**Calculated minimum direct gap, electron affinity and ionisation energy for films that contain zirconium**

Collected here are 11 films that contain zirconium together with their minimum direct gap, electron affinity and ionisation energy, as calculated in GPAW with PBE. Before these calculations, the structures were relaxed with PBEsol, which is not the method used for the values themselves.

```
crystal         crystal structure                    film  minimum direct gap (eV)  electron affinity (eV)  ionisation energy (eV)
ZrHfSe4(100)                I-4m2                  10.5 Å                      0.8                    5.22                   5.737
Zr4As4C(100)               I4/mmm                   9.3 Å                      0.3                    4.17                   4.407
ZrHfO4(100)                  P2_1                   5.0 Å                      3.5                    3.95                   7.402
ZrSiO4(110)              I4_1/amd                   9.4 Å                      4.4                    3.50                   7.799
ZrTiO4(100)                Pmn2_1                   3.9 Å                      4.1                    3.41                   7.482
ZrSiC2(10-10)              P6_3mc                   8.5 Å                      0.4                    2.95                   3.106
Zr4HfO10(101)                I4/m                   8.5 Å                      3.8                    2.65                   6.447
ZrO2(100)                P4_2/nmc                   5.4 Å                      2.5                    2.13                   4.677
Zr2Hf3O10(100)                  –  9 Å, Zr at the surface                      3.0                    2.01                   4.963
ZrNF(110)            half-Heusler                   9.1 Å                      3.1                    1.95                   4.836
ZrHf2O6(010)                    –  8 Å, Zr at the surface                      1.9                    1.61                   3.523
```

Crystals with a larger minimum direct gap tend to have a higher ionisation energy as well. One exception is ZrO2(100), which has a larger minimum direct gap than ZrHfSe4(100) (2.5 eV against 0.8 eV) but a lower ionisation energy (4.677 eV against 5.737 eV). The minimum direct gap ranges from 0.3 eV for Zr4As4C(100) up to 4.4 eV for ZrSiO4(110). Averaged over the 7 crystals that contain oxygen, the minimum direct gap comes to 3.3 eV. For the remaining crystals the mean is 1.2 eV.